# Young's modulus, band gap and elastic constant C11 in a set of crystals that contain magnesium

The unnamed code was used with r2SCAN for all entries. The table holds Young's modulus, band gap and elastic constant C11. It covers 11 crystals that contain magnesium.

\begin{tabular}{lrrrr}
\hline
crystal & structure & Young's modulus (GPa) & band gap (eV) & C11 (GPa) \\
\hline
MgCu2 & P6/mmm & 106 & 0.0 & 181.41 \\
MgAu & CsCl type & 87 & 0.0 & 110.95 \\
Mg2Cd3Te5 & I-4m2 & 37 & 1.8 & 61.72 \\
MgWN2 & P6\_3/mmc & 512 & 1.2 & 623.58 \\
Mg4SiSnO8 & F-43m & 222 & 4.0 & 255.40 \\
Mg2Cd2TeSe3 & P3m1 & 41 & 1.5 & 67.83 \\
MgCdHgSe3 & P3m1 & 42 & 0.7 & 76.27 \\
MgHfN2 & P3m1 & 200 & 2.8 & 357.35 \\
BaSr2MgGe2O8 & P-3m1 & 153 & 4.7 & 173.86 \\
RbMgBi & P4/nmm & 31 & 0.8 & 48.54 \\
MgBe3 & P-6m2 & 170 & 0.0 & 154.92 \\
\hline
\end{tabular}

The Young's modulus and the band gap show no clear relation in this table.